Table of density of states near the Fermi level, work function and net spin moment per atom for films that contain nickel

The density of states near the Fermi level, work function and net spin moment per atom in this table were calculated for 16 films that contain nickel with PBE. The calculations were run in VASP 6.6.1. The calculations start from structures that had been relaxed beforehand with PBEsol.

| crystal | crystal structure | film | DOS within 0.2 eV of the Fermi level (states/eV per atom) | work function (eV) | net moment per atom (μB) |
|---|---|---|---|---|---|
| Mn2Ni3Pd3(111) | – | 8 Å, Pd at the surface | 1.064 | 5.1 | 1.2 |
| Ni2Pt(001) | Immm | 15.5 Å | 1.570 | 4.6 | 0.6 |
| CoNiPt2(110) | Pmmm | 6.4 Å | 1.299 | 5.2 | 0.9 |
| MnGa2Ni4Re(100) | – | 8 Å, Re at the surface | 1.002 | 4.9 | 0.6 |
| FeNi(10-10) | R-3m | 5.7 Å | 1.130 | 4.6 | 1.7 |
| Fe3Ni5Ru2(101) | – | 10 Å, Ru at the surface | 1.148 | 5.2 | 1.2 |
| Fe2Co3Ni3(111) | – | 8 Å, Co at the surface | 0.985 | 5.1 | 1.6 |
| Co2NiCu(100) | I4/mmm | 5.1 Å | 1.343 | 4.7 | 1.1 |
| Co2NiCu3(11-20) | – | 7 Å, Ni at the surface | 0.998 | 4.4 | 0.6 |
| MnGaNi2(100) | I4/mmm | 7.5 Å | 0.736 | 4.4 | 1.1 |
| V2Ni3Si4(111) | – | 9 Å, V at the surface | 0.625 | 3.9 | 0.3 |
| Fe2CoNi(110) | P4/mmm | 8.1 Å | 0.798 | 4.8 | 2.0 |
| Co3Ni(001) | – | 14 Å, Ni at the surface | 1.212 | 4.8 | 1.4 |
| NiPt2(0001) | CdI2 type | 19.4 Å | 1.387 | 5.3 | 0.5 |
| Co2Ni2Cu(001) | – | 12 Å, Co at the surface | 1.126 | 4.5 | 0.9 |
| Fe2Co3NiPt(100) | – | 10 Å, Pt at the surface | 0.995 | 5.1 | 1.6 |

No clear connection between the net spin moment per atom and the work function can be seen among these crystals. For the 5 crystals in the table that contain iron, the mean net spin moment per atom comes to 1.6 μB. The remaining crystals have a mean of 0.8 μB. The net spin moment per atom ranges from 0.3 μB for V2Ni3Si4(111) to 2.0 μB for Fe2CoNi(110).